The table lists the calculated formation energy and elastic constant C13 of 7 crystals of space group I-4m2. All values were obtained with PET-OMat-S in UPET.

```
crystal	formation energy (eV/atom)	C13 (GPa)
Si4PbC5	0.187	106
Si4SnC5	0.011	113
CrMoC	0.008	106
Si4GeC5	-0.133	116
CaFeCoSb2	-0.246	62
SrNiAgAs2	-0.464	54
CaLiGaP2	-0.723	22
```

The formation energy ranges from -0.723 eV/atom for CaLiGaP2 to 0.187 eV/atom for Si4PbC5. The elastic constant C13 and the formation energy tend to rise together: where the elastic constant C13 is higher, the formation energy is mostly higher as well. Si4GeC5 and Si4PbC5 depart from this tendency. The elastic constant C13 of Si4GeC5 is higher (116 GPa against 106 GPa), but its formation energy is lower (-0.133 eV/atom against 0.187 eV/atom). Splitting the table gives 4 crystals that contain carbon, with a mean formation energy of 0.018 eV/atom. The other crystals average -0.478 eV/atom. In the series Si4GeC5 -0.133 eV/atom, Si4SnC5 0.011 eV/atom, Si4PbC5 0.187 eV/atom, one element moves down a group of the periodic table, and the formation energy rises at every step.